We calculate the maximum zone-centre phonon frequencies without LO shift of 12 crystals of space group Pm that contain phosphorus with PET-OMat-S in UPET 0.3.1 and collect the values in the table below. The mean atomic mass is not a result of the calculations but follows from the formula.

```
crystal     max. phonon at Γ, no LO shift (cm⁻¹)  mean atomic mass (u)
ScCo3Rh3P4                                   469                  59.5
In3BP4                                       652                  59.9
Al8As5P3                                     429                  42.7
Al4SbAs2P                                    391                  51.3
Si3Ge3P8                                     511                  39.3
MnRhB2P2                                     648                  40.2
AlGaSbP                                      404                  62.4
Al4B4P3N5                                   1012                  19.6
Ta2WMoP4                                     405                  95.7
Ga2AsP                                       347                  61.3
Al2AsP                                       421                  40.0
In2AsP                                       303                  83.9
```

The maximum zone-centre phonon frequency without LO shift peaks at 1012 cm⁻¹ for Al4B4P3N5 and bottoms out at 303 cm⁻¹ for In2AsP. The maximum zone-centre phonon frequency without LO shift and the mean atomic mass largely move in opposite directions. In3BP4 breaks the pattern relative to Al2AsP. Its maximum zone-centre phonon frequency without LO shift is higher (652 cm⁻¹ against 421 cm⁻¹), and still its mean atomic mass is higher (59.9 u against 40.0 u). The 3 crystals that contain boron have a mean maximum zone-centre phonon frequency without LO shift of 771 cm⁻¹, the others one of 409 cm⁻¹.